Comparing density of states near the Fermi level and Fermi velocity among crystals of space group P-6m2

The table summarizes PBE results from CP2K for the density of states near the Fermi level and Fermi velocity of 10 crystals of space group P-6m2. Unlike the other columns, the mean atomic mass comes from the formula alone rather than from the calculations.

| crystal | mean atomic mass (u) | DOS within 0.2 eV of the Fermi level (states/eV per atom) | mean Fermi velocity (×10⁵ m/s) |
|---|---|---|---|
| CrWSb2 | 119.84 | 0.6 | 3.0 |
| Fe2AsP | 54.40 | 1.0 | 2.7 |
| CoBC | 27.25 | 0.9 | 2.0 |
| CuPd2Sn | 98.77 | 0.4 | 6.0 |
| ZrHf3 | 156.67 | 0.8 | 3.6 |
| TaVB2 | 63.38 | 0.2 | 4.1 |
| RuMoN2 | 56.26 | 0.8 | 3.2 |
| TaPbSe2 | 136.52 | 0.4 | 4.9 |
| V2SeS | 53.23 | 1.0 | 2.8 |
| MnBC | 25.92 | 0.3 | 4.9 |

The Fermi velocity and the density of states near the Fermi level tend to run counter to each other, with a higher Fermi velocity generally accompanied by a lower density of states near the Fermi level. CuPd2Sn does not fit this tendency: its Fermi velocity is higher than that of TaVB2 (6.0 ×10⁵ m/s against 4.1 ×10⁵ m/s), yet its density of states near the Fermi level is higher (0.4 states/eV per atom against 0.2 states/eV per atom).